Magnesium vacancies: calculated maximum shift of a host atom and outward shift of the neighbours

The table below lists the maximum shift of a host atom and outward shift of the neighbours of 17 magnesium vacancies, which I calculated with PET-OMat-S+D3(BJ) in UPET.

| crystal | crystal structure | defect | max. shift of a host atom (Å) | mean outward shift of neighbours (Å) |
|---|---|---|---|---|
| Mg2ZnCdO4 | Cm | Mg vacancy (site 2 of 2), cell of 31 atoms | 0.7 | 0.36 |
| MgZnCd2S4 | Pm | Mg vacancy, −1.2% biaxial strain in the (001) plane, cell of 31 atoms | 0.5 | -0.15 |
| MgCd2Te2Se | P3m1 | Mg vacancy, cell of 23 atoms | 0.4 | -0.12 |
| Mg3TeSeS | P3m1 | Mg vacancy (next to 1 Se and 3 Te), cell of 53 atoms | 0.4 | -0.32 |
| MgCdSe2 | P3m1 | Mg vacancy, cell of 35 atoms | 0.4 | -0.21 |
| Ca2Mg4Bi3As | P3m1 | Mg vacancy (site 1 of 4), cell of 29 atoms | 0.3 | -0.14 |
| Mg2SiSnN4 | I-4 | Mg vacancy (site 2 of 2), cell of 31 atoms | 0.2 | 0.20 |
| MgZn2O3 | P6_3mc | Mg vacancy, cell of 47 atoms | 0.2 | 0.18 |
| MgZn3O4 | P3m1 | Mg vacancy, −2% biaxial strain in the (0001) plane, cell of 31 atoms | 0.2 | 0.15 |
| MgGa2GeN4 | I-4 | Mg vacancy, cell of 31 atoms | 0.2 | 0.15 |
| Mg3Zn2O5 | R-3m | Mg vacancy (site 2 of 2), cell of 39 atoms | 0.1 | 0.12 |
| MgZn2S3 | P3m1 | Mg vacancy (site 1 of 2), cell of 35 atoms | 0.1 | -0.13 |
| MgTiAlInN4 | P3m1 | Mg vacancy, cell of 31 atoms | 0.1 | 0.03 |
| LiMgAs | half-Heusler | Mg vacancy, cell of 23 atoms | 0.1 | -0.01 |
| MgGeN2 | P3m1 | Mg vacancy, cell of 35 atoms | 0.1 | 0.01 |
| Mg4SiGeO8 | P3m1 | Mg vacancy (site 2 of 2), cell of 27 atoms | 0.1 | 0.06 |
| MgI2 | CdI2 type | Mg vacancy, cell of 26 atoms | 0.0 | 0.02 |

Within this table, the outward shift of the neighbours does not follow the maximum shift of a host atom in either direction. Averaged over the 3 crystals that contain selenium, the outward shift of the neighbours is -0.22 Å, against 0.06 Å for the rest.